We calculated the minimum direct gaps of 11 crystals of three elements with DD-RSH-CAM, using VASP. The results are summarized in the table. Before these calculations, all structures were relaxed with HSE06. The mean atomic mass comes from the formula of each crystal rather than from the calculations.

```
crystal,structure,minimum direct gap (eV),mean atomic mass (u)
MgSiAs2,I-42d,1.839,51
AlAgS2,P3m1,3.074,50
ZrGeO4,I4_1/a,7.413,38
Li3BiO4,I-43m,4.159,37
SrTiO3,I4/mcm,4.436,37
AlAgS2,I-42d,3.699,50
YVO4,I4_1/amd,6.102,34
MgSiO3,Cmcm,9.044,20
SrCu2O2,I4_1/amd,4.133,49
NaBF4,Cmcm,16.267,18
In2Ge2O7,C2/m,5.653,44
```

The largest minimum direct gap in the table belongs to NaBF4, at 16.267 eV, and the smallest to MgSiAs2, at 1.839 eV. In most cases, a crystal whose minimum direct gap is larger has a lower mean atomic mass. The trend does not hold for In2Ge2O7 and Li3BiO4. Although In2Ge2O7 has a larger minimum direct gap (5.653 eV versus 4.159 eV), its mean atomic mass is higher, at 44 u compared with 37 u.